Using UPET 0.3.1 at the PET-MAD-S 1.6 level, the formation energy, Young's modulus and mean nearest-neighbour distance were obtained for 11 crystals that contain indium. They are listed below. The mean atomic mass column is obtained from the formula, not from the calculations.

| crystal | structure | formation energy (eV/atom) | mean atomic mass (u) | Young's modulus (GPa) | mean nearest-neighbour distance (Å) |
|---|---|---|---|---|---|
| Al3GaInSb5 | Imm2 | −0.2445 | 87.4 | 64 | 2.69 |
| InAgB4C4 | P2/m | 0.2095 | 31.4 | 155 | 1.74 |
| InBBiAs | R3m | 0.2212 | 102.4 | 90 | 2.29 |
| Al3InN4 | Pm-3m | −0.8652 | 31.5 | 420 | 2.12 |
| Ga4InBi3P2 | R3m | −0.1161 | 108.3 | 71 | 2.54 |
| In2Ru | P4/mmm | −0.1836 | 110.2 | 146 | 2.75 |
| Al3GaInSb5 | Cm | −0.2460 | 87.4 | 65 | 2.68 |
| Y2ScIn3N6 | Pm | −0.9840 | 54.3 | 157 | 2.18 |
| GaInTe2 | P4/mmm | −0.3061 | 109.9 | 55 | 3.03 |
| InCuAgAu | P4/mmm | −0.0338 | 120.8 | 55 | 2.78 |
| MgNb6In | Pm-3 | 0.0975 | 87.1 | 58 | 2.73 |

Where the Young's modulus is higher, the mean nearest-neighbour distance is mostly smaller. The tendency does not hold for In2Ru and Al3GaInSb5 (Cm). Although In2Ru has the higher Young's modulus of the two (146 GPa, 65 GPa), its mean nearest-neighbour distance of 2.75 Å is larger than the 2.68 Å of Al3GaInSb5 (Cm).